### Crystals of three elements, calculated net spin moment per atom and formation energy

For 14 crystals of three elements, VASP 6.6.1 calculations at the PBE+U level give the net spin moment per atom and formation energy shown below. The mean atomic mass is derived from the formula alone.

| crystal | structure | net moment per atom (μB) | formation energy (eV/atom) | mean atomic mass (u) |
|---|---|---|---|---|
| Eu2CrC2 | Pnma | 2.7 | 0.216 | 75.99 |
| Cr11AgO17 | R3m | 1.1 | -2.050 | 32.82 |
| Mn3AgF7 | Imma | 0.0 | -2.589 | 36.88 |
| GdMo4Si2 | P4_2/mnm | 1.0 | -0.246 | 85.32 |
| V2Cu3O8 | P-1 | 0.0 | -1.665 | 32.35 |
| Gd3Fe4Ge4 | Immm | 1.2 | -0.442 | 89.60 |
| NaMn8O13 | R-3 | 1.4 | -1.930 | 30.48 |
| EuIrGe | Pnma | 2.4 | -0.561 | 138.94 |
| La8Mn4O17 | C2 | 0.6 | -3.257 | 55.28 |
| Gd8BiSb5 | I-4 | 4.4 | -0.995 | 148.27 |
| Li14Co2O9 | P-3 | 0.2 | -1.965 | 14.36 |
| Eu2Co12P7 | P-6 | 0.8 | -0.662 | 58.47 |
| Mg2CoF6 | P-31c | 0.3 | -3.323 | 24.61 |
| KFe3F10 | Pma2 | 0.0 | -2.703 | 28.33 |

The formation energy is highest for Eu2CrC2, at 0.216 eV/atom, and lowest for Mg2CoF6, at -3.323 eV/atom. A higher mean atomic mass tends to go with a higher formation energy. Compare La8Mn4O17 with NaMn8O13. With 55.28 u, La8Mn4O17 has the higher mean atomic mass (against 30.48 u), yet its formation energy of -3.257 eV/atom is lower than the -1.930 eV/atom of NaMn8O13. A further exception is Gd8BiSb5 against Eu2CrC2: its mean atomic mass is higher (148.27 u against 75.99 u), but its formation energy is lower (-0.995 eV/atom against 0.216 eV/atom). The 3 crystals that contain fluorine have a mean formation energy of -2.872 eV/atom. The others average -1.232 eV/atom.